Median optical transition energy, refractive index at 193 nm and extinction coefficient at 589 nm for a set of crystals that contain selenium

Below, 6 crystals that contain selenium are compared by their median optical transition energy, refractive index at 193 nm and extinction coefficient at 589 nm. Every entry is a calculated result, obtained with PBEsol (shifted to the HSE06 gap) in VASP 6.6.1.

\begin{tabular}{lrrrr}
\hline
crystal & structure & median optical transition energy (eV) & refractive index at 193 nm & extinction coefficient at 589 nm \\
\hline
ZrZnCu2Se4 & I-42m & 4.577 & 2.2 & 0.056 \\
Zr2Zn2Cu3AgSe8 & C2 & 4.552 & 2.1 & 0.073 \\
Y2Se3 & P-3m1 & 5.202 & 2.1 & 0.000 \\
ZrZnCuAgSe4 & I-4 & 4.710 & 2.0 & 0.027 \\
Zr2Zn2CuAg3Se8 & C2 & 4.670 & 1.9 & 0.051 \\
ZrZnAg2Se4 & I-42m & 4.838 & 1.8 & 0.011 \\
\hline
\end{tabular}

Sorting the crystals by extinction coefficient at 589 nm gives exactly the reverse of the order by median optical transition energy.